### Overview of the static permittivity, lattice parameter c and refractive index of crystals of space group Cm that contain oxygen

I computed the static permittivity, lattice parameter c and refractive index of 6 crystals of space group Cm that contain oxygen at the r2SCAN level with the unnamed code, and the table below summarizes the values.

| crystal | static relative permittivity | c (Å) | long-wavelength refractive index |
|---|---|---|---|
| Li3Al2GaO6 | 8.2 | 5.41 | 1.7 |
| Mg2Al3GaO8 | 8.8 | 5.75 | 1.8 |
| Li3AlGa2O6 | 8.8 | 5.44 | 1.8 |
| MgAlGaO4 | 9.1 | 5.79 | 1.8 |
| Mg2AlGa3O8 | 9.6 | 5.84 | 1.8 |
| ThZrTiO6 | 42.5 | 7.15 | 2.1 |

Looking at the lattice parameters c and static permittivities together, a larger lattice parameter c is mostly accompanied by a higher static permittivity. ThZrTiO6 has the largest lattice parameter c in the table, at 7.15 Å, while the smallest lattice parameter c, 5.41 Å, belongs to Li3Al2GaO6.